Each row gives lattice parameter c, density and minimum direct gap for one of 8 crystals of space group R-3c. The values come from LAK calculations in VASP 6.6.1.

| crystal | c (Å) | density (g/cm³) | minimum direct gap (eV) |
|---|---|---|---|
| LiNO3 | 14.83 | 2.456 | 4.0 |
| CaCO3 | 16.85 | 2.710 | 6.0 |
| AgNO3 | 16.74 | 4.241 | 2.2 |
| CsSrF3 | 16.24 | 4.287 | 7.1 |
| SrSnO3 | 13.99 | 6.258 | 2.8 |
| Ba4PdO6 | 12.82 | 6.275 | 1.7 |
| In2O3 | 14.74 | 7.013 | 2.0 |
| SrHfO3 | 14.16 | 7.527 | 5.0 |

Where the density is higher, the lattice parameter c is mostly smaller. Compare AgNO3 with LiNO3. The density is 4.241 g/cm³ for AgNO3 and 2.456 g/cm³ for LiNO3. The lattice parameter c is 16.74 Å for AgNO3 and 14.83 Å for LiNO3, so AgNO3 has the larger lattice parameter c despite its higher density. For CaCO3 the lattice parameter c is 16.85 Å, the largest value here. For Ba4PdO6 it is 12.82 Å, the smallest value.